In this example, MACE and MACE-MPA-0 were used to calculate the elastic constant C13 and Young's modulus for 9 crystals of space group P4/mmm that contain iron, and the results are collected in the table below.

| crystal | C13 (GPa) | Young's modulus (GPa) |
|---|---|---|
| Sr3Fe2CuO6 | 31.5 | 135 |
| Ti2MnFe | 97.5 | 216 |
| Mn2ZnFeC | 98.7 | 224 |
| VFe3N | 131.3 | 227 |
| Fe9Pd2Pt | 138.6 | 115 |
| MnFe2Co2Ni | 154.4 | 189 |
| FeNi5PdRe | 158.2 | 236 |
| FePt | 162.5 | 231 |
| FeCoNi6 | 168.0 | 272 |

One trend stands out: when the elastic constant C13 is higher, the Young's modulus is in most cases higher too. Exceptions do occur, such as Fe9Pd2Pt compared with Ti2MnFe. With 138.6 GPa against 97.5 GPa, Fe9Pd2Pt has the higher elastic constant C13, but its Young's modulus (115 GPa) is lower than that of Ti2MnFe (216 GPa). If we average separately, the 3 crystals that contain nickel reach a mean elastic constant C13 of 160.2 GPa, and the rest reach 110.0 GPa.

Calculations of this kind do not tell us whether all of these crystals can be made, and some of them exist only on paper.